The change in volume per atom and distance to the site's neighbours shown here for 8 point defects in crystals that contain gallium were not measured but calculated, with GFN1-xTB as implemented in tblite.

```
crystal,crystal structure,defect,change in volume (%),mean distance to neighbours (Å)
Ga5SbAs4,Cm,"Te-doped, cell of 30 atoms",3.06,2.753
GaAlAs2,I-4m2,"Hg-doped, cell of 32 atoms",1.89,2.668
AlGaInP3,Imm2,"Se-doped, cell of 30 atoms",1.89,2.595
Ga3InP4,R3m,"Se-doped, cell of 32 atoms",1.79,2.570
AlGa2As2P,I-4m2,"Si-doped, cell of 30 atoms",1.57,2.367
Al2GaP3,Imm2,"Ge-doped, −2% biaxial strain in the (100) plane, cell of 30 atoms",1.41,2.489
GaAs,I-4m2,"3.7% Si, −2% biaxial strain in the (001) plane",0.42,2.372
Al5GaAs6,P3m1,20% Si,0.39,2.378
```

Crystals with a larger change in volume per atom generally also had a larger distance to the site's neighbours. A comparison of Si-doped AlGa2As2P and Al5GaAs6 with 20% Si gave a contrary result: Si-doped AlGa2As2P had a larger change in volume per atom (1.57 %, against 0.39 % for Al5GaAs6 with 20% Si), but its distance to the site's neighbours was smaller (2.367 Å, against 2.378 Å). Of the crystals in the table, Te-doped Ga5SbAs4 had the largest change in volume per atom, at 3.06 %, and Al5GaAs6 with 20% Si the smallest, at 0.39 %.